We calculated the Drude plasma energy, density of states near the Fermi level and Fermi velocity of 7 crystals of two elements with LDA (VWN), using FLEUR, and collect the results here. Before these calculations, all structures had been relaxed with PBE. The mean atomic mass is included for reference and follows from the formula, not from any calculation.

| crystal | structure | mean atomic mass (u) | Drude plasma energy (eV) | DOS within 0.2 eV of the Fermi level (states/eV per atom) | mean Fermi velocity (×10⁵ m/s) |
|---|---|---|---|---|---|
| InRh | CsCl type | 109 | 4.8 | 0.606 | 3.9 |
| MoC | WC type | 54 | 4.2 | 0.217 | 5.5 |
| InSb | CsCl type | 118 | 9.2 | 0.596 | 11.4 |
| MgAg | CsCl type | 66 | 8.4 | 0.287 | 12.6 |
| AlRu | CsCl type | 64 | 7.7 | 0.803 | 5.5 |
| MgAu | CsCl type | 111 | 8.7 | 0.281 | 13.0 |
| AlIr | CsCl type | 110 | 4.4 | 0.259 | 4.3 |

Of all the crystals listed, InSb has the highest Drude plasma energy (9.2 eV) and MoC the lowest (4.2 eV). Crystals with a higher Drude plasma energy mostly have a higher Fermi velocity as well, though the trend is not strict. One exception is InRh, with a Drude plasma energy of 4.8 eV and a Fermi velocity of 3.9 ×10⁵ m/s, compared with MoC, with a Drude plasma energy of 4.2 eV and a Fermi velocity of 5.5 ×10⁵ m/s. Its Drude plasma energy is higher, but its Fermi velocity is lower.